# Results of a calculation of mean nearest-neighbour distance and maximum atomic spin moment for crystals of space group I-42m

For this numerical experiment the mean nearest-neighbour distance and maximum atomic spin moment of 8 crystals of space group I-42m were calculated with r2SCAN, using VASP, and the results are collected in the following table.

```
crystal	mean nearest-neighbour distance (Å)	max. spin moment of an atom (μB)
Hf2TiNbO8	1.974	0.8
Cu3BiO4	2.041	0.3
SrCaRu2O6	2.059	1.4
CoCu2GeSe4	2.394	2.3
TiCoCu2Se4	2.409	2.4
TiFeCu2Se4	2.418	3.5
MnCu2SnSe4	2.453	4.3
CoCu2GeTe4	2.565	2.2
```

- Crystals with a larger maximum atomic spin moment tend to have a larger mean nearest-neighbour distance as well, although the trend is not strict.
- An exception to the trend appears when TiCoCu2Se4 is compared with CoCu2GeTe4. The maximum atomic spin moment of TiCoCu2Se4, 2.4 μB, is larger than that of CoCu2GeTe4, 2.2 μB, and still its mean nearest-neighbour distance is smaller, 2.409 Å against 2.565 Å.
- The calculated mean nearest-neighbour distance reaches its largest value for CoCu2GeTe4, namely 2.565 Å, and its smallest for Hf2TiNbO8, namely 1.974 Å.

These results say nothing about whether all of the crystals can be made, and some of them have so far existed only on paper.